## Crystals of space group P3m1 that contain ruthenium: calculated density of states near the Fermi level and lattice parameter a

Calculated values of density of states near the Fermi level and lattice parameter a are reported here for 6 crystals of space group P3m1 that contain ruthenium. They were obtained with GPAW at the LDA level. Unlike the other columns, the mean atomic mass is obtained from the formula alone and not from the calculations.

```
crystal    DOS within 0.2 eV of the Fermi level (states/eV per atom)  mean atomic mass (u)  a (Å)
NiPdRuSi6                                                        0.3                 48.30   3.91
Al3NiCuRu                                                        0.5                 50.71   4.10
Al3NiIrRu                                                        0.4                 72.15   4.14
PdIrRuSi6                                                        0.4                 63.14   3.99
TiPdRuSi6                                                        0.5                 47.10   3.72
Al3CoNiRu                                                        0.4                 49.94   4.05
```

Crystals with a larger lattice parameter a generally also have a higher mean atomic mass, although the trend is not without exceptions. The trend does not hold for Al3NiCuRu and PdIrRuSi6. The lattice parameter a is larger for Al3NiCuRu (4.10 Å) than for PdIrRuSi6 (3.99 Å), but the mean atomic mass of Al3NiCuRu, 50.71 u, is lower than the 63.14 u of PdIrRuSi6.